## Calculated volume per atom and Poisson's ratio for crystals that contain tungsten

The table lists volume per atom and Poisson's ratio for 11 crystals that contain tungsten. All values were calculated with MACE-MPA-0 in MACE 0.3.16.

```
crystal,structure,volume per atom (Å³),Poisson's ratio
Cr3WN4,P-6m2,8.851,0.30
Li2TiWO6,R3,10.542,0.25
HfW2MoN4,P-3m1,10.550,0.30
WSiC2,P3m1,11.439,0.28
WGeO5,Pm,11.986,0.24
Mn2W,P6_3/mmc,12.525,0.32
Co2CuW,P3m1,12.700,0.35
W3MoSi8,Cmmm,13.521,0.23
WSiGe,Cm,14.391,0.22
PtIrW2,Pmm2,15.215,0.30
YTaWMo3,R3m,18.369,0.36
```

Across these crystals, Poisson's ratio does not follow volume per atom in any clear way.